**Results for point defects in crystals that contain bismuth: distance to the site's neighbours, maximum gap near the Fermi level and change in volume per atom**

The distance to the site's neighbours, maximum gap near the Fermi level and change in volume per atom shown here for 12 point defects in crystals that contain bismuth come from r2SCAN+rVV10 calculations run in the unnamed code.

| crystal | crystal structure | defect | mean distance to neighbours (Å) | max. gap near the Fermi level (eV) | change in volume (%) |
|---|---|---|---|---|---|
| SrBi2O4 | C2/m | Se-doped, cell of 28 atoms | 2.58 | 2.78 | 10.51 |
| BiFeO3 | R3c | Te-doped, cell of 40 atoms | 2.14 | 1.03 | 3.03 |
| BiVO4 | I4_1/a | W-doped, cell of 24 atoms | 1.81 | 2.08 | 1.98 |
| VFeBi | half-Heusler | Ta-doped, cell of 24 atoms | 2.57 | 0.58 | 1.08 |
| BiAs2S4 | P1 | Ge-doped, cell of 28 atoms | 2.65 | 0.63 | 0.45 |
| Bi4Sb2Te9 | C2/m | Sc-doped, cell of 30 atoms | 2.97 | 0.87 | −0.51 |
| BiSbTe2Se | P1 | Pb-doped, cell of 30 atoms | 3.10 | 0.48 | −0.65 |
| SiBi4Te7 | P-3m1 | Pb-doped, cell of 48 atoms | 3.21 | 0.66 | −0.69 |
| SnBiSbTe4 | C2/m | In-doped, cell of 42 atoms | 3.12 | 0.36 | −0.74 |
| Pt2Bi2O7 | Fd-3m | Ga-doped, cell of 44 atoms | 2.01 | 1.07 | −0.82 |
| BiSb5Te6Se3 | Cm | Cd-doped, cell of 30 atoms | 2.95 | 0.49 | −1.43 |
| Bi3SbTe6 | R3m | Ge-doped, cell of 40 atoms | 3.05 | 0.52 | −1.73 |

The largest maximum gap near the Fermi level in the table belongs to Se-doped SrBi2O4, at 2.78 eV, and the smallest maximum gap near the Fermi level belongs to In-doped SnBiSbTe4, at 0.36 eV. There is a general tendency here: the maximum gap near the Fermi level is mostly smaller where the distance to the site's neighbours is larger. Compare Pb-doped SiBi4Te7 with Cd-doped BiSb5Te6Se3. Although the distance to the site's neighbours of Pb-doped SiBi4Te7 is larger (3.21 Å against 2.95 Å), its maximum gap near the Fermi level is larger, at 0.66 eV against 0.49 eV. For the 4 crystals that contain oxygen, the mean maximum gap near the Fermi level comes to 1.74 eV. The remaining crystals average 0.57 eV. With a distance to the site's neighbours of 2.58 Å for Se-doped SrBi2O4 and 2.57 Å for Ta-doped VFeBi, the two are almost level, yet their values of maximum gap near the Fermi level differ clearly, at 2.78 eV and 0.58 eV.